The 13 films that contain antimony in the table below were treated with HSE06@PBE in GPAW, and their calculated electron affinity, ionisation energy and band gap are listed. All calculations were carried out on structures relaxed beforehand with PBEsol.

\begin{tabular}{lrrrrr}
\hline
crystal & crystal structure & film & electron affinity (eV) & ionisation energy (eV) & band gap (eV) \\
\hline
SrSb2O6(10-11) & P-31m & 3.5 Å & 4.199 & 7.803 & 3.60 \\
AlGaSbP(11-20) & R3m & 4.1 Å & 3.393 & 5.708 & 2.31 \\
Ga4SbAsP2(010) & Cm & 4.0 Å & 3.425 & 5.622 & 2.20 \\
Bi2Sb2Te3S3(010) & Cm & 4.1 Å & 3.296 & 5.375 & 2.08 \\
Ca2SbBr(11-20) & P-6m2 & 7.9 Å & 2.408 & 4.226 & 1.82 \\
AlSb(11-20) & wurtzite & 13.1 Å & 3.616 & 5.191 & 1.58 \\
AlGa2SbAs2(100) & Pmn2\_1 & 8.2 Å & 3.776 & 5.257 & 1.48 \\
BiSbSe3(100) & Pnma & 17.4 Å & 4.077 & 5.520 & 1.44 \\
Ga4Sb2AsP(010) & Cm & 10.3 Å & 3.908 & 5.094 & 1.19 \\
AlGaInSb3(010) & Imm2 & 8.9 Å & 3.744 & 4.887 & 1.14 \\
GaSb(110) & zinc blende & 17.3 Å & 3.764 & 4.710 & 0.95 \\
IrSbTe(010) & Pca2\_1 & 12.8 Å & 4.416 & 5.322 & 0.91 \\
Al2GaSbP2(010) & – & 12 Å, Sb at the surface & 3.845 & 4.517 & 0.67 \\
\hline
\end{tabular}

- Broadly speaking, the ionisation energy follows the band gap: where one is larger, the other is usually higher.
- Ca2SbBr(11-20) and IrSbTe(010) depart from this pattern: with 1.82 eV against 0.91 eV, Ca2SbBr(11-20) has the larger band gap, yet its ionisation energy of 4.226 eV is lower than the 5.322 eV found for IrSbTe(010).
- SrSb2O6(10-11) shows the largest band gap (3.60 eV) and Al2GaSbP2(010) the smallest (0.67 eV).